## A computational survey of mean nearest-neighbour distance and density in crystals of space group Pnma that contain carbon

For 7 crystals of space group Pnma that contain carbon, the mean nearest-neighbour distance and density were determined by calculation. The method was r2SCAN and the code was VASP 6.6.1. The column for mean atomic mass is taken from the formula and is not a result of the calculations.

| crystal | mean atomic mass (u) | mean nearest-neighbour distance (Å) | density (g/cm³) |
|---|---|---|---|
| CdCO3 | 34.5 | 1.493 | 4.8 |
| CoC | 35.5 | 1.741 | 7.1 |
| Ni3C | 47.0 | 1.921 | 8.6 |
| Co3C | 47.2 | 1.945 | 8.7 |
| Mn3C | 44.2 | 1.955 | 8.2 |
| W3C | 140.9 | 2.175 | 17.9 |
| Zr2CN | 52.1 | 2.322 | 6.9 |

The mean nearest-neighbour distance is largest for Zr2CN, at 2.322 Å, and smallest for CdCO3, at 1.493 Å. On the whole, the data show a positive tendency, with a higher mean atomic mass mostly found alongside a larger mean nearest-neighbour distance. Mn3C and Ni3C run counter to this tendency. The mean nearest-neighbour distance of Mn3C (1.955 Å) exceeds that of Ni3C (1.921 Å), whereas the mean atomic mass of Mn3C (44.2 u) is lower than that of Ni3C (47.0 u).